# Computed volume per atom, density and formation energy for crystals of three elements

We calculated the volume per atom, density and formation energy of 12 crystals of three elements with PBE+D3(BJ), running the calculations in VASP 6.6.1. The table gathers the results. The mean atomic mass in the table is not a result of the calculations. It follows directly from the chemical formula.

| crystal | structure | mean atomic mass (u) | volume per atom (Å³) | density (g/cm³) | formation energy (eV/atom) |
|---|---|---|---|---|---|
| Hf3TiTe8 | P2/m | 134 | 27.66 | 8.024 | −0.780 |
| Bi4Te3S3 | C2/m | 131 | 30.34 | 7.197 | −0.298 |
| ReTeS | P3m1 | 115 | 20.11 | 9.520 | −0.072 |
| PtSeS | P1 | 102 | 18.52 | 9.149 | −0.413 |
| In4Se3S | P3m1 | 91 | 28.61 | 5.284 | −0.499 |
| HgSnN2 | P-6m2 | 87 | 17.81 | 8.095 | 1.095 |
| NbFeSe4 | Cm | 77 | 19.58 | 6.568 | −0.575 |
| HfMoS4 | Pm | 67 | 18.74 | 5.947 | −1.133 |
| TiBr2Cl2 | P2 | 56 | 27.22 | 3.399 | −1.523 |
| MgZnCl4 | C2/m | 39 | 21.64 | 2.961 | −1.587 |
| Na2VF6 | P-3m1 | 23 | 12.26 | 3.175 | −2.824 |
| AlHO2 | Pmmn | 15 | 8.05 | 3.094 | −2.319 |

- Scanning the formation energy column, you will find the largest value for HgSnN2, at 1.095 eV/atom, and the smallest for Na2VF6, at −2.824 eV/atom.
- There is a tendency here, though not a strict law. A higher density generally goes with a higher formation energy.
- Not every pair follows this rule. Hf3TiTe8 has a higher density than In4Se3S (8.024 g/cm³ against 5.284 g/cm³), yet its formation energy is lower: −0.780 eV/atom against −0.499 eV/atom.
- We can also point to Na2VF6 and MgZnCl4 as an exception. The values of density are 3.175 g/cm³ and 2.961 g/cm³, so Na2VF6 has the higher density. Its formation energy, though, is lower than that of MgZnCl4, with −2.824 eV/atom against −1.587 eV/atom.
- Even with nearly equal density, at 8.024 g/cm³ for Hf3TiTe8 and 8.095 g/cm³ for HgSnN2, the two crystals differ clearly in formation energy, which is −0.780 eV/atom and 1.095 eV/atom.